### Results for crystals that contain iodine: elastic constant C44 and volume per atom

The following 9 crystals that contain iodine were calculated with r2SCAN+D3(BJ) in the unnamed code, and the table gives their elastic constant C44 and volume per atom.

\begin{tabular}{lrrr}
\hline
crystal & structure & C44 (GPa) & volume per atom (Å³) \\
\hline
YIO & P4/nmm & 10 & 23.7 \\
LaIO & P4/nmm & 14 & 26.4 \\
CuI2 & P4\_2/nmc & 9 & 32.0 \\
Na6CdI8 & Fm-3m & 8 & 34.1 \\
SrCaSbI & P4/mmm & 15 & 35.4 \\
YI & P-3m1 & 7 & 35.5 \\
ZnI2 & P4\_2/nmc & 8 & 36.1 \\
MgI2 & P4\_2/nmc & 7 & 40.2 \\
HgI2 & P4\_2/nmc & 6 & 40.9 \\
\hline
\end{tabular}

Crystals with a larger volume per atom tend to have a lower elastic constant C44, though not in every case. The tendency does not hold for SrCaSbI compared with YIO. With a larger volume per atom (35.4 Å³, against 23.7 Å³ for YIO), SrCaSbI has a higher elastic constant C44, 15 GPa against 10 GPa. At the upper end of the elastic constant C44 range is SrCaSbI with 15 GPa. At the lower end is HgI2 with 6 GPa.